**Point defects in crystals that contain aluminium: calculated maximum atomic spin moment and maximum gap near the Fermi level**

The table lists 10 point defects in crystals that contain aluminium with their maximum atomic spin moment and maximum gap near the Fermi level, calculated with SCAN in VASP. The structures used here had first been relaxed with PBE.

\begin{tabular}{lrrrr}
\hline
crystal & crystal structure & defect & max. spin moment of an atom (μB) & max. gap near the Fermi level (eV) \\
\hline
AlN & P6\_3/mmc & N interstitial, cell of 49 atoms & 0.3 & 2.54 \\
Al3InN4 & P-43m & N vacancy, cell of 31 atoms & 0.1 & 2.68 \\
ScAlO3 & R32 & 16.7\% F & 0.4 & 3.85 \\
AlBO3 & R-3c & Ge-doped, cell of 40 atoms & 0.4 & 3.43 \\
ScAlGa2N4 & R3m & Ga vacancy (site 2 of 2), +0.8\% biaxial strain in the (0001) plane, cell of 31 atoms & 0.4 & 1.28 \\
Al2O3 & R-3c & Zr-doped, cell of 40 atoms & 0.7 & 5.72 \\
AlBN2 & P-4m2 & N vacancy, cell of 31 atoms & 0.1 & 1.86 \\
Al4AsP3 & Amm2 & As vacancy, −1\% biaxial strain in the (001) plane, cell of 31 atoms & 0.1 & 0.84 \\
Mg4NbAlO8 & I-4 & Mg vacancy, cell of 27 atoms & 0.7 & 3.28 \\
AlGa5N6 & P31m & Al interstitial, cell of 37 atoms & 0.2 & 1.06 \\
\hline
\end{tabular}

The largest maximum gap near the Fermi level belongs to Zr-doped Al2O3, at 5.72 eV. The smallest belongs to the As vacancy in Al4AsP3, at 0.84 eV. Crystals with a larger maximum atomic spin moment mostly have a larger maximum gap near the Fermi level as well.

For the Ga vacancy in ScAlGa2N4 and the N vacancy in Al3InN4, the maximum atomic spin moment is 0.4 μB and 0.1 μB, and the maximum gap near the Fermi level is 1.28 eV and 2.68 eV. Here the crystal with the larger maximum atomic spin moment has the smaller maximum gap near the Fermi level, against the tendency. The Mg vacancy in Mg4NbAlO8 and ScAlO3 with 16.7% F also do not follow the rule. Judged by maximum atomic spin moment, the Mg vacancy in Mg4NbAlO8 ranks above ScAlO3 with 16.7% F (0.7 μB against 0.4 μB), whereas its maximum gap near the Fermi level is smaller than that of ScAlO3 with 16.7% F, at 3.28 eV compared with 3.85 eV. A mean maximum gap near the Fermi level of 4.07 eV holds for the 4 crystals that contain oxygen, against 1.71 eV for the rest.